Calculations with PET-OMAD-S in UPET 0.3.1 provide the density and volume per atom of 9 crystals of space group P-43m, which are set out in the table below.

| crystal | density (g/cm³) | volume per atom (Å³) |
|---|---|---|
| Be4Te3S | 4.69 | 19.97 |
| K7NaO4 | 2.45 | 20.36 |
| Zn4Te3Se | 5.65 | 26.56 |
| ZnCd3Se4 | 5.61 | 26.60 |
| In4BiP3 | 5.62 | 28.13 |
| Ga4BiSb3 | 6.05 | 29.26 |
| CuAg3I4 | 5.85 | 31.76 |
| Cd4Te3Se | 5.79 | 32.67 |
| Hg4Te3Se | 7.91 | 33.17 |

Within this set, Hg4Te3Se has the highest density, at 7.91 g/cm³, whereas K7NaO4 has the lowest density, at 2.45 g/cm³. The volume per atom and the density broadly move together in this set, so that crystals with a larger volume per atom mostly show a higher density as well. The comparison between Cd4Te3Se and Ga4BiSb3 does not fit this picture. The volume per atom of Cd4Te3Se is 32.67 Å³, larger than the 29.26 Å³ of Ga4BiSb3, but the density of Cd4Te3Se is lower, at 5.79 g/cm³ compared with 6.05 g/cm³. The relation used here is that density equals mean atomic mass over volume per atom, with the result in g/cm³ obtained by multiplying by 1.6605 when mass is in u and volume in Å³. Be4Te3S and K7NaO4 have nearly the same volume per atom, 19.97 Å³ and 20.36 Å³, yet their values of density differ clearly, at 4.69 g/cm³ and 2.45 g/cm³.